### A computational survey of band gaps in crystals that contain magnesium

We report the band gaps of 11 crystals that contain magnesium, calculated at the rMS-RPBEl level with VASP. The column for mean atomic mass is taken from the formula and is not a result of the calculations.

| crystal | structure | band gap (eV) | mean atomic mass (u) |
|---|---|---|---|
| MgGeO3 | Cmcm | 2.954 | 29.0 |
| Mg2HfGeSe6 | R3 | 0.161 | 77.4 |
| MgSb2O6 | C2/m | 1.585 | 40.4 |
| MgCdS2 | P3m1 | 2.364 | 50.2 |
| Mg2Ge | antifluorite | 0.206 | 40.4 |
| MgSiSe3 | R-3 | 1.220 | 57.9 |
| MgHgS2 | P3m1 | 0.991 | 72.3 |
| MgBi2O6 | C2/m | 0.264 | 59.8 |
| Mg2SiGeSe6 | R3 | 0.555 | 62.3 |
| MgZnS2 | P3m1 | 2.808 | 38.5 |
| MgP2O6 | C2/m | 5.402 | 20.2 |

MgP2O6 shows the largest band gap of the set (5.402 eV). At the other end lies Mg2HfGeSe6, with 0.161 eV. In broad terms, the mean atomic mass tends to be lower where the band gap is larger. One exception is MgHgS2 relative to Mg2Ge. The band gap is 0.991 eV for MgHgS2 and 0.206 eV for Mg2Ge, but the mean atomic mass of MgHgS2, 72.3 u, is higher than the 40.4 u of Mg2Ge.